This table contains 9 films with (10-10) faces and their electron affinity, surface energy, ionisation energy and mean nearest-neighbour distance, each calculated with PBEsol in GPAW.

| crystal | crystal structure | film | electron affinity (eV) | surface energy (J/m²) | ionisation energy (eV) | mean nearest-neighbour distance (Å) |
|---|---|---|---|---|---|---|
| Na3P(10-10) | P6_3/mmc | 4.3 Å | 2.20 | 0.48 | 2.27 | 2.645 |
| CdPb2SeS2(10-10) | P-3m1 | 14.2 Å | 4.09 | 0.44 | 4.84 | 2.729 |
| NaS(10-10) | P-62m | 11.0 Å | 3.55 | 0.48 | 3.68 | 2.453 |
| ZnS(10-10) | wurtzite | 9.8 Å | 3.70 | 0.48 | 5.97 | 2.265 |
| AlAs(10-10) | wurtzite | 10.4 Å | 3.90 | 0.71 | 5.38 | 2.425 |
| CsRbCl2(10-10) | P-3m1 | 12.0 Å | 1.75 | 0.16 | 6.27 | 3.230 |
| SnO2(10-10) | P3_121 | 7.6 Å | 5.59 | 0.71 | 6.96 | 1.965 |
| CdTe(10-10) | wurtzite | 11.9 Å | 4.01 | 0.25 | 5.26 | 2.757 |
| ZnTe(10-10) | wurtzite | 14.8 Å | 3.55 | 0.30 | 5.14 | 2.587 |

The mean nearest-neighbour distance ranges from 1.965 Å for SnO2(10-10) to 3.230 Å for CsRbCl2(10-10). Across the table, the mean nearest-neighbour distance generally falls as the surface energy rises. The tendency does not hold for Na3P(10-10) and ZnTe(10-10). Although Na3P(10-10) has the higher surface energy, 0.48 J/m² compared with 0.30 J/m², its mean nearest-neighbour distance of 2.645 Å is larger than the 2.587 Å of ZnTe(10-10).